Values of effective electron mass, formation energy and minimum direct gap for crystals that contain antimony

The table lists effective electron mass, formation energy and minimum direct gap for 10 crystals that contain antimony. All values were calculated with r2SCAN in VASP.

| crystal | structure | electron mass (mₑ) | formation energy (eV/atom) | minimum direct gap (eV) |
|---|---|---|---|---|
| GaB2SbAs2 | I-4m2 | 0.199 | 0.0645 | 0.4 |
| CuSbS2 | Pnma | 0.372 | -0.3291 | 1.0 |
| Al5Sb2As2P | R3m | 0.355 | -0.4438 | 1.0 |
| Si2Sb2O7 | Fd-3m | 0.387 | -1.9666 | 2.9 |
| ZnAlSbTe | R3m | 0.143 | -0.4037 | 1.6 |
| B5Sb2P3 | R3m | 0.314 | 0.0024 | 1.5 |
| Cs2AgSbCl6 | Fm-3m | 0.362 | -1.5122 | 2.7 |
| ScPb2SbO6 | P4/mmm | 0.306 | -2.0551 | 2.8 |
| NaSb | P2_1/c | 0.298 | -0.4554 | 0.9 |
| K4ZnSb2 | C222_1 | 0.224 | -0.5625 | 1.4 |

The formation energy ranges from -2.0551 eV/atom for ScPb2SbO6 to 0.0645 eV/atom for GaB2SbAs2. Crystals with a larger minimum direct gap mostly have a lower formation energy. The rule has exceptions.

Compare B5Sb2P3 with NaSb. The minimum direct gap of B5Sb2P3 is larger: 1.5 eV against 0.9 eV. The formation energy of B5Sb2P3 is higher: 0.0024 eV/atom against -0.4554 eV/atom. ZnAlSbTe and K4ZnSb2 form another exception. ZnAlSbTe has the larger minimum direct gap of the two, at 1.6 eV against 1.4 eV. Its formation energy, however, is higher than that of K4ZnSb2, at -0.4037 eV/atom against -0.5625 eV/atom.